Logged here are 9 films that contain vanadium with their work function and density of states near the Fermi level, computed at the PBE level using Quantum ESPRESSO 7.5.

```
crystal         crystal structure                    film  work function (eV)  DOS within 0.2 eV of the Fermi level (states/eV per atom)
TaVC(11-20)                  P3m1                   6.1 Å                3.58                                                        1.0
TiTaV3(110)                     –  8 Å, Ti at the surface                3.69                                                        1.5
TaV(100)                     Cmmm                   8.0 Å                3.70                                                        1.1
Ta3V2N5(11-20)                  –   7 Å, V at the surface                4.00                                                        0.3
VRuN(100)                   I-4m2                  10.1 Å                4.21                                                        0.7
NbV2Si6(001)                 C222                  19.3 Å                4.24                                                        0.6
Nb3V2C5(001)                    –  11 Å, V at the surface                4.36                                                        0.5
TiVBC(110)                      –  8 Å, Ti at the surface                4.58                                                        0.3
V3Mn2O10(001)                   –  7 Å, Mn at the surface                4.78                                                        0.2
```

The highest density of states near the Fermi level in the table belongs to TiTaV3(110) (1.5 states/eV per atom), and the lowest to V3Mn2O10(001) (0.2 states/eV per atom). On the whole, crystals with a higher density of states near the Fermi level have a smaller work function. The tendency is not without exceptions.

NbV2Si6(001) goes against this: its density of states near the Fermi level is higher than that of Ta3V2N5(11-20) (0.6 states/eV per atom against 0.3 states/eV per atom), yet its work function is larger (4.24 eV against 4.00 eV). Taking only the 4 crystals that contain tantalum gives a mean density of states near the Fermi level of 1.0 states/eV per atom. The rest of the table gives 0.5 states/eV per atom.